We calculated the mean nearest-neighbour distance and density of 19 crystals of two elements with PBE+D3(BJ) in Quantum ESPRESSO, and the table summarizes the results. The mean atomic mass in the table is not a result of the calculations. It follows directly from the formula.

```
crystal	mean atomic mass (u)	mean nearest-neighbour distance (Å)	density (g/cm³)
Au4Ge3 (R-3m)	143.68	2.57	12.931
CsBi2 (cubic Laves)	183.62	3.61	8.124
LaTe3 (Cmcm)	130.43	3.16	6.946
CdSe (P3_221)	95.69	2.63	6.536
CuI (P3m1)	95.22	2.59	6.240
In2Te3 (Imm2)	122.49	2.79	5.794
CuBr (P4/nmm)	71.72	2.51	5.766
InTe (R3m)	121.21	2.82	5.752
SnI4 (P2/c)	125.26	2.85	5.276
CuO (P6_3/mmc)	39.77	1.85	5.262
GaAs (zinc blende)	72.32	2.46	5.248
CdS (zinc blende)	72.23	2.54	4.766
As2S3 (P2_1/c)	49.20	2.30	3.721
K3Bi (Fm-3m)	81.57	3.66	3.577
BeBr2 (Ibam)	56.27	2.19	3.562
SrSi2 (P4_132)	47.93	2.66	3.514
CuCl2 (C2/m)	44.82	2.28	3.491
LiO8 (C2/m)	14.99	1.34	2.383
Ca2P (R-3m)	37.04	2.81	1.883
```

The mean nearest-neighbour distance is largest for K3Bi (3.66 Å) and smallest for LiO8 (1.34 Å). The mean atomic mass and the mean nearest-neighbour distance tend to go together in this table: a higher mean atomic mass usually comes with a larger mean nearest-neighbour distance. GaAs and Ca2P go against this trend. GaAs has the higher mean atomic mass of the two (72.32 u against 37.04 u), yet its mean nearest-neighbour distance (2.46 Å) is smaller than that of Ca2P (2.81 Å).